The table lists electron affinity, mean nearest-neighbour distance and band gap for 17 films with (010) faces that contain arsenic, calculated with PBEsol in the unnamed code.

\begin{tabular}{lrrrrr}
\hline
crystal & crystal structure & film & electron affinity (eV) & mean nearest-neighbour distance (Å) & band gap (eV) \\
\hline
GaIn3As4(010) & Cm & 4.2 Å & 3.61 & 2.50 & 1.5 \\
Al2GaInSbAs3(010) & Cm & 4.2 Å & 3.73 & 2.46 & 1.6 \\
In5Sb2AsP2(010) & Cm & 8.7 Å & 3.93 & 2.60 & 1.0 \\
Al3InAs4(010) & Cm & 10.2 Å & 3.97 & 2.46 & 1.3 \\
AlGaIn2As4(010) & Cm & 8.3 Å & 4.02 & 2.49 & 1.0 \\
AlGa4SbAs4(010) & Cm & 8.2 Å & 4.08 & 2.46 & 0.9 \\
Ga3InSb2AsP(010) & Cm & 10.5 Å & 4.14 & 2.47 & 0.7 \\
Al2GaBSb2As2(010) & Cm & 8.0 Å & 4.34 & 2.31 & 0.8 \\
AlAsN2O(010) & Cc & 5.8 Å & 4.38 & 1.72 & 1.8 \\
Ga2InAsP2(010) & Imm2 & 18.0 Å & 4.47 & 2.40 & 0.5 \\
ZnSnAsP(010) & Cc & 8.1 Å & 4.49 & 2.41 & 0.5 \\
AlGaIn4As6(010) & Cm & 6.3 Å & 4.51 & 2.54 & 0.4 \\
GaIn4Sb3As2(010) & Cm & 6.7 Å & 4.55 & 2.64 & 0.2 \\
Al3AsP2(010) & Imm2 & 17.6 Å & 4.62 & 2.37 & 0.9 \\
Al5As2P3(010) & Imm2 & 9.8 Å & 4.75 & 2.37 & 0.9 \\
AlGaIn2As3P(010) & Cm & 6.2 Å & 4.78 & 2.45 & 0.4 \\
AlGa4InAs6(010) & Cm & 6.1 Å & 4.97 & 2.46 & 0.2 \\
\hline
\end{tabular}

- Al2GaBSb2As2(010) and AlAsN2O(010) are nearly matched in electron affinity, at 4.34 eV and 4.38 eV. Their band gap values, 0.8 eV and 1.8 eV, are not.
- A larger electron affinity mostly goes with a smaller band gap in this table.
- AlAsN2O(010) and In5Sb2AsP2(010) do not follow this tendency. AlAsN2O(010) has the larger electron affinity (4.38 eV against 3.93 eV), but its band gap is larger (1.8 eV against 1.0 eV).